Crystals that contain lithium: calculated effective hole mass and band gap

Covered here: 6 crystals that contain lithium, each with its effective hole mass and band gap as calculated by optB88-vdW in VASP. Relaxation of the structures had been done with PBE ahead of these runs.

| crystal | structure | hole mass (mₑ) | band gap (eV) |
|---|---|---|---|
| Li2TiWO6 | R3 | 1.94 | 2.936 |
| Li2HfWO6 | R3 | 2.22 | 3.059 |
| Li2WSnO6 | R3 | 2.93 | 2.583 |
| Li2ZrWO6 | R3 | 2.25 | 3.122 |
| LiTaO3 | P4/mbm | 1.82 | 2.408 |
| Li2ZnSnS4 | I-4 | 0.60 | 2.081 |

Crystals with a larger band gap mostly have a larger effective hole mass as well, though not without exceptions. For Li2HfWO6 (band gap 3.059 eV, effective hole mass 2.22 mₑ) and Li2WSnO6 (band gap 2.583 eV, effective hole mass 2.93 mₑ), the tendency fails: the larger band gap belongs to Li2HfWO6, yet its effective hole mass is smaller. At 3.122 eV, the band gap of Li2ZrWO6 is the largest listed. Li2ZnSnS4 sits at the other end with 2.081 eV. In Li2TiWO6 2.936 eV, Li2ZrWO6 3.122 eV, Li2HfWO6 3.059 eV, a single element moves down its group, and the band gap changes direction along the way.